### Crystals of three elements and their elastic constant C44 and minimum optical phonon frequency

For 11 crystals of three elements, the elastic constant C44 and minimum optical phonon frequency were calculated with PET-MAD-S 1.6, using UPET. The results are given in the following table.

```
crystal            C44 (GPa)  min. optical phonon at Γ (cm⁻¹)
AlRuN2 (R-3m)         180.84                              150
Mg5TeS4 (I-4m2)        29.69                               60
TiRuGe (P4/nmm)        68.13                              146
Ba2MgF6 (P-3m1)        33.07                             -222
LuWAs3 (R-3c)          54.51                              -61
CdIrSi3 (I4mm)         39.42                              106
Zr2TiSi2 (P4/mbm)     105.98                              139
Ta2Nb3P5 (P-6m2)      163.75                               79
Ta3NbRu4 (I4/mmm)      42.44                               85
HgPbSe2 (R-3m)          6.13                               47
Al4GaSb5 (I-4)         35.09                               71
```

Of the crystals in the table, AlRuN2 had the highest elastic constant C44, at 180.84 GPa, and HgPbSe2 the lowest, at 6.13 GPa. On the whole, the elastic constant C44 increased with the minimum optical phonon frequency, so that crystals with a higher minimum optical phonon frequency mostly had a higher elastic constant C44. This did not hold for Al4GaSb5 and LuWAs3. The minimum optical phonon frequency of Al4GaSb5, 71 cm⁻¹, exceeded that of LuWAs3, -61 cm⁻¹, but the elastic constant C44 of Al4GaSb5 was lower, at 35.09 GPa against 54.51 GPa. Negative entries in the phonon frequency table represented imaginary frequencies. Their presence showed that the structure was unstable in this form.